Density of states near the Fermi level, mean nearest-neighbour distance and surface energy of films that contain zinc

The table lists density of states near the Fermi level, mean nearest-neighbour distance and surface energy for 9 films that contain zinc. All values were calculated with PBE in GPAW.

| crystal | crystal structure | film | DOS within 0.2 eV of the Fermi level (states/eV per atom) | mean nearest-neighbour distance (Å) | surface energy (J/m²) |
|---|---|---|---|---|---|
| LiZn(111) | Fd-3m | 3.6 Å | 0.51 | 2.5712 | 0.6 |
| NbZn3(111) | Cu3Au type | 9.1 Å | 0.70 | 2.6245 | 1.8 |
| ZnBi(001) | Pbca | 12.7 Å | 0.17 | 2.6937 | 0.1 |
| Li3ZnSn(11-20) | R3m | 9.1 Å | 0.26 | 2.7043 | 0.6 |
| Ca2ZnPt(010) | Amm2 | 8.5 Å | 0.53 | 2.7347 | 0.7 |
| BaZn2Ga2(100) | P4/nmm | 4.5 Å | 0.60 | 2.7349 | 0.7 |
| KZn2Ga2(100) | P4/nmm | 8.9 Å | 0.52 | 2.7831 | 0.5 |
| ZrHfZn2(110) | P4mm | 4.3 Å | 1.24 | 2.7864 | 1.4 |
| BaZn2(001) | Imma | 10.2 Å | 0.91 | 2.8562 | 0.6 |

The density of states near the Fermi level is highest for ZrHfZn2(110) (1.24 states/eV per atom) and lowest for ZnBi(001) (0.17 states/eV per atom). Where the density of states near the Fermi level is higher, the surface energy is mostly higher too. BaZn2(001) does not follow this. Its density of states near the Fermi level is higher than that of Ca2ZnPt(010), 0.91 states/eV per atom against 0.53 states/eV per atom. Yet its surface energy is lower: 0.6 J/m² against 0.7 J/m². KZn2Ga2(100) and Li3ZnSn(11-20) form a further exception. KZn2Ga2(100) has the higher density of states near the Fermi level (0.52 states/eV per atom, with 0.26 states/eV per atom for Li3ZnSn(11-20)). Its surface energy is nevertheless lower (0.5 J/m², with 0.6 J/m² for Li3ZnSn(11-20)).